Here we list density and density of states near the Fermi level for 13 crystals of three elements. The calculations used r2SCAN and were run in the unnamed code.

| crystal | structure | density (g/cm³) | DOS within 0.2 eV of the Fermi level (states/eV per atom) |
|---|---|---|---|
| YCu2Si2 | I4/mmm | 5.80 | 0.223 |
| NaCu4Sb2 | R-3m | 6.55 | 0.236 |
| NbGeSb | P4/nmm | 8.32 | 0.237 |
| In2AgAu2 | P-3m1 | 11.45 | 0.251 |
| Hf4BN3 | Pm-3m | 13.16 | 0.262 |
| Ca2In3As3 | P4mm | 5.55 | 0.291 |
| AuPtSn8 | C222 | 9.00 | 0.363 |
| LaNi2P2 | I4/mmm | 6.84 | 0.391 |
| NiAgO2 | P6_3/mmc | 7.29 | 0.408 |
| ZnCuS2 | P3m1 | 4.35 | 0.465 |
| NiSiAs | half-Heusler | 5.97 | 0.526 |
| Ta2GeSn | P-6m2 | 8.52 | 0.823 |
| La3ScO | Pm-3m | 5.89 | 0.909 |

In this table, the density says little about the density of states near the Fermi level. The highest density of states near the Fermi level belongs to La3ScO (0.909 states/eV per atom). The lowest density of states near the Fermi level belongs to YCu2Si2 (0.223 states/eV per atom). NiSiAs and La3ScO are close in density, with 5.97 g/cm³ and 5.89 g/cm³. Still, their values of density of states near the Fermi level are far apart, 0.526 states/eV per atom and 0.909 states/eV per atom.